The table lists the band gaps of 12 crystals that contain caesium, calculated with G0W0@PBE in ABINIT. Structural relaxation had been carried out separately, with r2SCAN. The column of mean atomic mass is derived from the formula rather than calculated.

```
crystal	structure	band gap (eV)	mean atomic mass (u)
CsSnI2Br	P4/mmm	0.8	117
CsMgBi	P4/nmm	1.0	122
CsSnBr3	cubic perovskite	1.1	98
CsGeBr3	cubic perovskite	1.2	89
CsPbI3	cubic perovskite	2.1	144
CsAu3Se2	P-3m1	2.6	147
CsRbH2	P4/mmm	4.2	55
CsICl2	R-3m	4.5	83
CsI	CsCl type	5.6	130
CsI	rock salt	5.9	130
CsBr	CsCl type	6.5	106
CsCl	CsCl type	7.7	84
```

- The band gap of CsCl, 7.7 eV, is the largest in the table, and that of CsSnI2Br, 0.8 eV, is the smallest.
- In this table, the band gap and the mean atomic mass show no clear connection.
- Along the series CsCl 7.7 eV, CsBr 6.5 eV, CsI (CsCl type) 5.6 eV, in which one element moves down its group, the band gap falls at every step.